# Crystals that contain oxygen: transverse speed of sound and minimum optical phonon frequency

The following table contains transverse speed of sound and minimum optical phonon frequency for 7 crystals that contain oxygen. The values were calculated with SevenNet 0.13.0 at the SevenNet-l3i5 level.

\begin{tabular}{lrrr}
\hline
crystal & structure & transverse speed of sound (km/s) & min. optical phonon at Γ (cm⁻¹) \\
\hline
WSi3O8 & Immm & 4.41 & -156 \\
ScZn4InO7 & P6\_3/mmc & 2.98 & 27 \\
Mg3Zn4O7 & R3m & 3.14 & 47 \\
Mg4Ta2O9 & P3 & 2.62 & 53 \\
RuGeO4 & Cmmm & 3.67 & 106 \\
Mg5Zn2O7 & Immm & 4.44 & 108 \\
Si2P2O & Cmc2\_1 & 3.34 & 114 \\
\hline
\end{tabular}

Within this set of crystals, the minimum optical phonon frequency shows no evident dependence on the transverse speed of sound.

The phonon frequencies are tabulated with imaginary values given a negative sign. Any such value is to be read as a sign that the structure cannot remain stable in this form.